Calculated distance to the site's neighbours, gap between filled and empty levels and change in volume per atom for point defects in crystals that contain oxygen

This memo covers 9 point defects in crystals that contain oxygen. For each one the table gives distance to the site's neighbours, gap between filled and empty levels and change in volume per atom, as calculated with PBEsol in Quantum ESPRESSO.

```
crystal  crystal structure                      defect  mean distance to neighbours (Å)  gap between filled and empty levels (eV)  change in volume (%)
WSnO5                   C2  Al-doped, cell of 28 atoms                            1.934                                     0.016                -2.674
SiGeN2O               P2_1                     16.7% B                            1.550                                     0.078                -2.541
ZrO2                P2_1/c  Ti-doped, cell of 24 atoms                            2.087                                     3.034                -1.868
WO3                 P4/ncc  Te-doped, cell of 32 atoms                            1.914                                     0.967                -1.023
CaWO4               I4_1/a   V-doped, cell of 24 atoms                            1.727                                     0.000                -1.012
CdSeO3                Pnma                    12.5% Sb                            1.942                                     0.284                 0.450
Al6O                  R-3m   F-doped, cell of 28 atoms                            1.963                                     0.000                 1.104
Al3InO6                 R3  Zn-doped, cell of 40 atoms                            2.084                                     0.000                 1.577
CsHSO4              P2_1/c   F-doped, cell of 28 atoms                            1.712                                     1.126                 3.575
```

Knowing the gap between filled and empty levels of a crystal here tells you little about its change in volume per atom.